### Crystals that contain carbon: minimum direct gaps

These 18 crystals that contain carbon are listed with their minimum direct gaps, which we calculated with HSE06 in VASP 6.6.1. Before these calculations, the structures had been relaxed with LDA. Unlike the other columns, the mean atomic mass is fixed by the formula rather than calculated.

| crystal | minimum direct gap (eV) | mean atomic mass (u) |
|---|---|---|
| Si2Ge2SnC (P3m1) | 0.157 | 55 |
| Al2CS (P3m1) | 3.335 | 25 |
| SiC (wurtzite) | 5.135 | 20 |
| Ga2CS (R3m) | 2.275 | 46 |
| Al2CO (P-6m2) | 3.168 | 20 |
| HfSi7C8 (P3m1) | 2.064 | 29 |
| K2PdC2 (P-3m1) | 2.285 | 42 |
| CO2 (Fd-3m) | 6.015 | 15 |
| TiSi7C8 (P3m1) | 2.333 | 21 |
| SiC (zinc blende) | 5.776 | 20 |
| Y3C2Br (P-3m1) | 0.814 | 62 |
| SnC (wurtzite) | 1.986 | 65 |
| Na2PdC2 (P-3m1) | 1.600 | 35 |
| In2CS (R3m) | 0.542 | 68 |
| In2CS (P3m1) | 0.560 | 68 |
| B4C (R-3m) | 2.527 | 11 |
| Ga2CS (P3m1) | 2.496 | 46 |
| Rb2PdC2 (P-3m1) | 2.430 | 60 |

The minimum direct gap spans from Si2Ge2SnC, at 0.157 eV, to CO2, at 6.015 eV. Minimum direct gap and mean atomic mass roughly move against each other: where the minimum direct gap is larger, the mean atomic mass is mostly lower. Rb2PdC2 breaks this: its minimum direct gap is larger than that of Na2PdC2, 2.430 eV against 1.600 eV, yet its mean atomic mass is higher, 60 u against 35 u. Na2PdC2 1.600 eV, K2PdC2 2.285 eV, Rb2PdC2 2.430 eV: going down the group, the minimum direct gap rises at every step.